For 9 crystals that contain manganese, the maximum atomic spin moments given below were calculated with PBE using FLEUR. Each crystal structure had been relaxed with PBEsol beforehand. Unlike the other columns, the mean atomic mass comes directly from the formula, not from the calculations.

```
crystal            mean atomic mass (u)  max. spin moment of an atom (μB)
MnCoB2 (P2_1/m)                   33.87                             1.517
MnAl (P4/mmm)                     40.96                             1.646
MnAl4NiRu2 (Cmmm)                 52.96                             2.059
Mn2CoNi (Pmmm)                    56.88                             2.147
MnFeGe4 (I422)                    66.88                             1.379
MnFeNi5Ir (Pmm2)                  74.56                             2.968
MgMnTe2 (P-3m1)                   83.61                             4.220
MnTe (Cmcm)                       91.27                             3.777
MnPt (CsCl type)                 125.01                             3.781
```

Among these crystals, MnFeGe4 has the smallest maximum atomic spin moment, 1.379 μB, while that of MgMnTe2 is largest, 4.220 μB. A larger maximum atomic spin moment tends to go with a higher mean atomic mass in this table. For MnAl and MnFeGe4, the maximum atomic spin moment is 1.646 μB and 1.379 μB, and the mean atomic mass is 40.96 u and 66.88 u. Here the crystal with the larger maximum atomic spin moment has the lower mean atomic mass, against the tendency.